The density and lattice parameter c reported here for 6 crystals of space group Pmmm that contain palladium are calculated values. They were obtained with VASP, using optB86b-vdW.

| crystal | density (g/cm³) | c (Å) |
|---|---|---|
| Zn2NiPd | 9.5 | 5.6000 |
| NiCuPdSn | 10.1 | 4.0051 |
| MnNiPdPt | 12.7 | 3.8557 |
| FeNiPdPt | 12.9 | 3.8393 |
| CoNiPdPt | 13.3 | 3.8208 |
| NiPdPtRu | 14.0 | 3.8032 |

The order of the crystals by density is reversed without exception when they are ordered by lattice parameter c. The lattice parameter c is largest for Zn2NiPd (5.6000 Å) and smallest for NiPdPtRu (3.8032 Å).